### Minimum direct gaps of crystals that contain copper: calculated values

Scope: 7 crystals that contain copper. Quantities: minimum direct gaps. Method: SCAN, run in GPAW 26.7.0. The geometries used here come from an earlier relaxation with HSE06. No calculation is needed for the mean atomic mass, which follows from the formula.

```
crystal,mean atomic mass (u),minimum direct gap (eV)
GaCuO2 (R-3m),41.32,2.17
AlGaCu2S4 (I-4),44.00,1.63
CaCu2S2 (P-3m1),46.26,1.51
CaCu2Te2 (P-3m1),84.47,1.34
CaCu2Se2 (P-3m1),65.02,1.04
AlGaCu2Te4 (I-4),91.77,0.90
AlGaCu2Se4 (I-4),67.46,0.90
```

Most crystals with a larger minimum direct gap show a lower mean atomic mass. One exception is CaCu2Te2 against CaCu2Se2: CaCu2Te2 has the larger minimum direct gap (1.34 eV against 1.04 eV), yet its mean atomic mass is higher (84.47 u against 65.02 u).